**Computed change in volume per atom, distance to the site's neighbours and density of states near the Fermi level of point defects in crystals that contain nitrogen**

The table lists change in volume per atom, distance to the site's neighbours and density of states near the Fermi level for 14 point defects in crystals that contain nitrogen. I calculated every value with PBEsol, running the unnamed code.

```
crystal,crystal structure,defect,change in volume (%),mean distance to neighbours (Å),DOS within 0.4 eV of the Fermi level (states/eV per atom)
Ti2InN,P6_3/mmc,"B-doped, cell of 32 atoms",1.688,2.1374,0.50
Ti2AlN,P6_3/mmc,6.25% Pb,3.428,2.6748,0.44
HfTi3N4,Cmmm,16.7% Pb,9.996,2.3121,0.50
Ti2CN,Pmmn,12.5% Pb,7.808,2.2904,0.35
NbN,WC type,"Y-doped, cell of 36 atoms",1.388,2.3179,0.26
ZrHf7CN7,Cm,"S-doped, cell of 32 atoms",2.852,2.4300,0.24
ZrHfCN,R3m,12.5% Pb,2.246,2.4572,0.25
LaNiBN,P4/nmm,12.5% S,2.902,1.9013,0.42
Zr2HfTiN4,P2/m,"Mo-doped, cell of 32 atoms",-1.169,2.2483,0.35
InBSbN,R3m,"S-doped, cell of 28 atoms",3.707,1.9280,0.14
In6PN5,P3m1,"Zn-doped, cell of 48 atoms",-1.045,2.0840,0.07
Hf2Ti2NbN5,R3m,16.7% Zr,0.165,2.2405,0.37
Sc3InN,Pm-3m,"C-doped, cell of 40 atoms",0.723,2.2244,0.43
ZrHfTi2N4,Pmmm,"Mo-doped, cell of 32 atoms",-1.323,2.1871,0.39
```

HfTi3N4 with 16.7% Pb has the largest change in volume per atom in the table, at 9.996 %, and Mo-doped ZrHfTi2N4 the smallest, at -1.323 %. Between the distance to the site's neighbours and the change in volume per atom there is no clear connection in these results. Although HfTi3N4 with 16.7% Pb and Y-doped NbN are nearly matched in distance to the site's neighbours (2.3121 Å and 2.3179 Å), their change in volume per atom is quite different, 9.996 % for HfTi3N4 with 16.7% Pb and 1.388 % for Y-doped NbN.